Listed are 7 sheets that contain selenium with their effective hole mass, mean nearest-neighbour distance and layer spacing, as calculated with PBE+D3(BJ) in VASP.

<table>
<tr><th>crystal</th><th>form</th><th>hole mass (mₑ)</th><th>mean nearest-neighbour distance (Å)</th><th>layer spacing (Å)</th></tr>
<tr><td>GaInSeS</td><td>4 layers</td><td>2.17</td><td>2.509</td><td>8.040</td></tr>
<tr><td>WMo2Se3S3</td><td>2 layers</td><td>1.14</td><td>2.443</td><td>6.264</td></tr>
<tr><td>MoSeS</td><td>3 layers</td><td>0.95</td><td>2.446</td><td>6.215</td></tr>
<tr><td>As2Se3</td><td>3 layers</td><td>0.36</td><td>2.657</td><td>9.093</td></tr>
<tr><td>SnSe2</td><td>2 layers</td><td>0.33</td><td>2.730</td><td>6.002</td></tr>
<tr><td>GeSn2Se6</td><td>2 layers</td><td>0.31</td><td>2.622</td><td>6.004</td></tr>
<tr><td>Bi2Te2Se</td><td>2 layers</td><td>0.26</td><td>3.022</td><td>9.918</td></tr>
</table>

Among these crystals the effective hole mass is largest for GaInSeS (2.17 mₑ) and smallest for Bi2Te2Se (0.26 mₑ). A larger effective hole mass tends to go with a smaller mean nearest-neighbour distance. The tendency does not hold for GaInSeS and WMo2Se3S3: the effective hole mass of GaInSeS is larger (2.17 mₑ against 1.14 mₑ), while its mean nearest-neighbour distance is larger (2.509 Å against 2.443 Å). The effective hole mass averages 1.42 mₑ among the 3 crystals that contain sulfur and 0.32 mₑ among the rest.